# Crystals that contain lithium and their calculated density, band gap, minimum optical phonon frequency and density of states near the Fermi level

The table lists the density, band gap, minimum optical phonon frequency and density of states near the Fermi level of 6 crystals that contain lithium, all calculated with PBE+D3(BJ) in GPAW 26.7.0.

| crystal | density (g/cm³) | band gap (eV) | min. optical phonon at Γ (cm⁻¹) | DOS within 0.2 eV of the Fermi level (states/eV per atom) |
|---|---|---|---|---|
| LiGaSe2 (P-6m2) | 4.028 | 0.000 | -28 | 0.48 |
| Li3Cd (Fm-3m) | 3.302 | 0.000 | 202 | 0.43 |
| Li3Hg (Fm-3m) | 5.704 | 0.000 | 193 | 0.39 |
| Li3In (Fm-3m) | 3.330 | 0.000 | 222 | 0.38 |
| Li3Au (Fm-3m) | 6.290 | 0.000 | 202 | 0.33 |
| LiAl (Fd-3m) | 1.850 | 0.000 | 290 | 0.16 |

As the density of states near the Fermi level goes up, the minimum optical phonon frequency mostly goes down. Li3Cd breaks this: its density of states near the Fermi level is higher than that of Li3Hg, 0.43 states/eV per atom against 0.39 states/eV per atom, yet its minimum optical phonon frequency is higher, 202 cm⁻¹ against 193 cm⁻¹. A minus sign on a phonon frequency here marks an imaginary frequency. If one shows up, this form of the structure is not stable.